Computed maximum atomic spin moment and mean nearest-neighbour distance for crystals of four elements

We calculated the maximum atomic spin moment and mean nearest-neighbour distance of 15 crystals of four elements with PBEsol, running the calculations in VASP. The table gathers the results. Note the difference in origin: the mean atomic mass follows from the formula, not from the calculations.

```
crystal            mean atomic mass (u)  max. spin moment of an atom (μB)  mean nearest-neighbour distance (Å)
FeNi2Pd2Pt (C2)                   96.86                               3.1                               2.5996
EuHfSO2 (P4/mmm)                  78.90                               6.6                               2.3033
MnFeNi3Pd3 (Pmm2)                 75.77                               3.6                               2.5636
MnCoNi5Ir (Pmmm)                  74.94                               3.2                               2.4835
NbRuPb2O6 (I4/m)                  70.44                               0.7                               2.1238
Al3CoNiRh (Immm)                  50.25                               0.4                               2.4741
NbCrSiC (R3m)                     46.25                               0.3                               2.1634
Nb2VWO8 (Pmmm)                    45.72                               1.7                               1.9853
VAlSe2O2 (Cmmm)                   44.64                               1.5                               2.0483
Sr3LiRuO6 (R-3c)                  42.44                               1.9                               2.1263
TaMn2AlO6 (Fm-3m)                 41.38                               4.5                               2.0198
SrMnCO2 (Pmmm)                    37.31                               1.9                               2.0564
TiV2RuO6 (R3)                     34.68                               1.7                               1.9536
Li4NiRu3O8 (R-3m)                 32.35                               1.5                               2.0585
MgCr2NiO8 (C2/m)                  26.25                               1.4                               1.7072
```

Of all the crystals listed, FeNi2Pd2Pt has the largest mean nearest-neighbour distance and MgCr2NiO8 the smallest mean nearest-neighbour distance, with 2.5996 Å and 1.7072 Å. Sort the rows by mean nearest-neighbour distance and the mean atomic mass mostly climbs along with it, so a larger mean nearest-neighbour distance usually means a higher mean atomic mass. The trend breaks for Li4NiRu3O8 and Nb2VWO8: Li4NiRu3O8 has a larger mean nearest-neighbour distance (2.0585 Å, against 1.9853 Å for Nb2VWO8), but the mean atomic mass of Li4NiRu3O8 is lower, at 32.35 u against 45.72 u. It is worth remembering that not all of these crystals may be possible to make. Calculations like these cannot tell us that, and some exist only on paper.